Let's start with the table. It has 20 point defects in crystals that contain tantalum, and the change in volume per atom and distance to the site's neighbours for each come from calculations with LAK in VASP 6.6.1.

| crystal | crystal structure | defect | change in volume (%) | mean distance to neighbours (Å) |
|---|---|---|---|---|
| TaNbC | P3m1 | 25% V | -2.761 | 2.1159 |
| Zr3Ta2C5 | R-3m | 20% N | -1.402 | 2.3443 |
| TaNbO5 | P2/m | W-doped, cell of 28 atoms | -0.887 | 1.9509 |
| TaW2 | P-3m1 | Re-doped, cell of 27 atoms | -0.601 | 2.7790 |
| Ti2TaSiC2 | P-6m2 | 25% W | -0.332 | 2.2024 |
| TaGe2 | P6_222 | 16.7% Zn | -0.142 | 2.8136 |
| Ta2Ni | I4/mcm | 25% Co | -0.131 | 2.6071 |
| HfTaPd2Si4 | Pm | 25% Pt, −1% biaxial strain in the (100) plane | 0.056 | 2.6174 |
| TaB2 | P6/mmm | Nb-doped, cell of 24 atoms | 0.129 | 2.4579 |
| TaNbN | P31m | O-doped, cell of 27 atoms | 0.209 | 2.2021 |
| TaNbAl6 | C2/m | 8.33% Ge | 0.227 | 2.8364 |
| Hf2Ta3C5 | I4/mmm | 20% O | 0.582 | 2.3205 |
| Ta2Co | I4/mcm | 25% Fe, −1% biaxial strain in the (001) plane | 0.760 | 2.5958 |
| ZrTa2Nb3N6 | Amm2 | 16.7% O | 0.861 | 2.3064 |
| TaAl3 | I4/mmm | Hf-doped, cell of 36 atoms | 0.916 | 2.8529 |
| ZrTa5C6 | P-3m1 | 16.7% B | 1.444 | 2.2832 |
| ZrTaNb2N4 | P3m1 | Bi-doped, −2.4% biaxial strain in the (0001) plane, cell of 32 atoms | 1.458 | 2.4017 |
| LiTaO3 | R3c | 25% Hf | 2.158 | 2.0768 |
| Ba2LaTaCu2O8 | P4/mmm | In-doped, cell of 28 atoms | 3.075 | 2.1025 |
| TaNbSi2 | Pmm2 | 25% As | 3.151 | 2.9433 |

For change in volume per atom, the two ends are TaNbSi2 with 25% As at 3.151 % and TaNbC with 25% V at -2.761 %. So here the change in volume per atom doesn't follow the distance to the site's neighbours in any obvious way. The 5 crystals that contain carbon have a mean change in volume per atom of -0.494 %, and the rest have one of 0.749 %.